Listed below are the Young's modulus, elastic constant C44, mean nearest-neighbour distance and elastic constant C13 of 18 crystals that contain manganese, each computed at the SevenNet-l3i5 level with SevenNet.

| crystal | Young's modulus (GPa) | C44 (GPa) | mean nearest-neighbour distance (Å) | C13 (GPa) |
|---|---|---|---|---|
| MnFe3CoNi3 (P-4m2) | 155.6 | 115.0 | 2.463 | 77.1 |
| MnZnTeO (P3m1) | 38.5 | 12.7 | 2.210 | 33.4 |
| Mn3Fe3Sn2 (P-6m2) | 147.1 | 51.2 | 2.513 | 113.2 |
| VMn2 (P6_3/mmc) | 218.1 | 70.6 | 2.356 | 170.3 |
| Sc2MnFeSi2 (P-4m2) | 62.7 | 28.5 | 2.512 | 114.8 |
| MnFeNi2 (P-6m2) | 222.2 | 53.0 | 2.443 | 95.1 |
| Na4MnTe2Cl2 (I4/mmm) | 25.0 | 7.2 | 2.766 | 8.9 |
| MnFeNi (I4mm) | 288.6 | 161.9 | 2.392 | 331.2 |
| Mn2Co4HgGe (R-3m) | 105.5 | 32.8 | 2.460 | 133.5 |
| Ti2MnFe (P4/mmm) | 145.1 | 39.1 | 2.568 | 172.1 |
| Mn2AlInCd2Cu2 (P4mm) | 70.2 | 37.1 | 2.719 | 71.0 |
| MnCu3N (P4/mmm) | 122.3 | 33.7 | 2.073 | 128.7 |
| Mn3Ni3SbP2 (P-6) | 131.0 | 53.2 | 2.347 | 120.1 |
| Mn2AgPdAs2 (P-4m2) | 33.4 | 4.7 | 2.613 | 59.3 |
| Ti2MnIr (P4/mmm) | 140.5 | 62.0 | 2.645 | 132.3 |
| Ca3MnO4 (P4/mmm) | 164.8 | 66.1 | 2.318 | 67.4 |
| TiMnPb2O6 (P4/mmm) | 201.2 | 82.0 | 2.121 | 104.7 |
| MnFeNi6 (P4/mmm) | 203.7 | 109.2 | 2.491 | 145.5 |

The Young's modulus tended to be higher where the elastic constant C44 was higher, with some exceptions. The trend was broken by MnFe3CoNi3 and MnFeNi2: although the elastic constant C44 was higher for MnFe3CoNi3 (115.0 GPa) than for MnFeNi2 (53.0 GPa), the Young's modulus of MnFe3CoNi3 was lower, at 155.6 GPa against 222.2 GPa.